## Point defects in crystals that contain platinum: outward shift of the neighbours and density of states near the Fermi level

These are my PBEsol results from the unnamed code for 10 point defects in crystals that contain platinum, listing the outward shift of the neighbours and density of states near the Fermi level of each.

| crystal | crystal structure | defect | mean outward shift of neighbours (Å) | DOS within 0.4 eV of the Fermi level (states/eV per atom) |
|---|---|---|---|---|
| ZnAgPt2 | P4/mmm | Zn-on-Pt antisite, cell of 32 atoms | −0.01 | 0.40 |
| LiZnPt6 | P4/mmm | Pt vacancy (next to 2 Li, 8 Pt and 2 Zn), cell of 31 atoms | −0.04 | 0.70 |
| Zr3TiPt4Si4 | Pm | Ti-on-Zr antisite (next to 6 Pt, 5 Si, 2 Ti and 2 Zr), cell of 24 atoms | −0.02 | 0.36 |
| Fe6PdPt | P4/mmm | Fe-on-Pd antisite, cell of 32 atoms | −0.04 | 1.24 |
| HfPtTe2Se2 | – | Te-on-Se antisite (next to 1 Hf and 2 Pt), sheet, cell of 36 atoms | 0.05 | 0.26 |
| LaPt3Si | P4mm | Si vacancy, cell of 29 atoms | −0.13 | 0.40 |
| Ni3PtSi4 | Amm2 | Ni vacancy (11-fold site), cell of 31 atoms | −0.03 | 0.29 |
| Ni2Pt | Immm | Pt vacancy, cell of 26 atoms | −0.06 | 1.44 |
| PdPt2 | I4/mmm | Pt vacancy, cell of 26 atoms | −0.05 | 1.50 |
| FeNi6Pt | Fm-3m | Ni-on-Pt antisite, cell of 32 atoms | −0.04 | 1.17 |

I get the largest outward shift of the neighbours for the Te-on-Se antisite in HfPtTe2Se2, 0.05 Å, and the smallest outward shift of the neighbours for the Si vacancy in LaPt3Si, −0.13 Å. As a rough trend, the entries with a larger outward shift of the neighbours have a lower density of states near the Fermi level. It doesn't hold for every pair. For the Fe-on-Pd antisite in Fe6PdPt I get an outward shift of the neighbours of −0.04 Å and a density of states near the Fermi level of 1.24 states/eV per atom, for the Si vacancy in LaPt3Si an outward shift of the neighbours of −0.13 Å and a density of states near the Fermi level of 0.40 states/eV per atom, so the Fe-on-Pd antisite in Fe6PdPt has the larger outward shift of the neighbours but its density of states near the Fermi level is higher. A further case is the Zn-on-Pt antisite in ZnAgPt2 against the Ni vacancy in Ni3PtSi4. Although the Zn-on-Pt antisite in ZnAgPt2 has the larger outward shift of the neighbours (−0.01 Å vs. −0.03 Å), the density of states near the Fermi level of the Zn-on-Pt antisite in ZnAgPt2 is higher than that of the Ni vacancy in Ni3PtSi4, 0.40 states/eV per atom vs. 0.29 states/eV per atom.